Here we have 14 crystals of four elements. For each one the table gives the elastic constant C44, volume per atom and longitudinal speed of sound. These are calculated values, from MACE-MPA-0+D3(BJ) runs in MACE 0.3.16.

| crystal | structure | C44 (GPa) | volume per atom (Å³) | longitudinal speed of sound (km/s) |
|---|---|---|---|---|
| Na2InAgO2 | I4mm | 0.70 | 16.7 | 3.249 |
| CsLiNb2O6 | R3 | 8.68 | 17.6 | 4.408 |
| ScBiTeO2 | I4mm | 22.65 | 17.9 | 4.296 |
| BaCaTi2O6 | P4mm | 29.69 | 12.4 | 6.312 |
| KLaAu4O8 | I-4 | 37.56 | 14.3 | 3.895 |
| Ba2LaSbO6 | Fm-3m | 39.61 | 16.4 | 5.526 |
| AlGaIn3N5 | R3m | 43.29 | 13.7 | 5.639 |
| ScZnAlO4 | R3m | 50.57 | 11.4 | 6.764 |
| LaScIn2O6 | P-3m1 | 61.32 | 14.4 | 5.984 |
| ScNbGe2O8 | I-4m2 | 64.72 | 11.5 | 7.745 |
| Mg6TeSeO12 | R-3 | 75.73 | 10.8 | 7.537 |
| BaHfAl2O6 | P4/mmm | 99.33 | 10.6 | 6.570 |
| ScAlGa2N4 | P-42m | 118.84 | 11.8 | 7.620 |
| ScAl2GaN4 | P4mm | 173.49 | 9.5 | 9.124 |

For ScAl2GaN4 the elastic constant C44 is 173.49 GPa. No crystal in the table goes above that. For Na2InAgO2 it is 0.70 GPa, and none goes below. Now compare longitudinal speed of sound and elastic constant C44. Crystals with a higher longitudinal speed of sound mostly have a higher elastic constant C44 as well. This is a tendency, not a strict rule. The trend does not hold for every pair. Compare CsLiNb2O6 with KLaAu4O8. The longitudinal speed of sound of CsLiNb2O6 is 4.408 km/s, that of KLaAu4O8 is 3.895 km/s. But the elastic constant C44 of CsLiNb2O6 is lower, at 8.68 GPa against 37.56 GPa.